Calculated density and volume per atom of crystals of space group R-3c

What follows are 10 crystals of space group R-3c with their density and volume per atom. Every value comes from our own PBE calculations in VASP. PBE usually gives volumes slightly larger than measured, and so densities slightly too low.

| crystal | density (g/cm³) | volume per atom (Å³) |
|---|---|---|
| Na3Sb2 | 3.4 | 30.74 |
| Bi3P2 | 7.9 | 29.13 |
| Ba3S2 | 4.0 | 39.67 |
| Zr2C3 | 5.1 | 14.29 |
| Mg3H2 | 1.8 | 13.65 |
| Pb3Se | 9.1 | 31.97 |
| Ba2F3 | 4.4 | 25.13 |
| Bi2Se3 | 6.8 | 32.10 |
| Ta3Se | 13.2 | 19.49 |
| Ta3Br2 | 11.6 | 20.10 |

As far as this table goes, the density and the volume per atom are not related in any obvious way. We get the density by dividing the mean atomic mass in u by the volume per atom in Å³. The factor 1.6605 converts the result to g/cm³. The volume per atom ranges from 13.65 Å³ for Mg3H2 up to 39.67 Å³ for Ba3S2.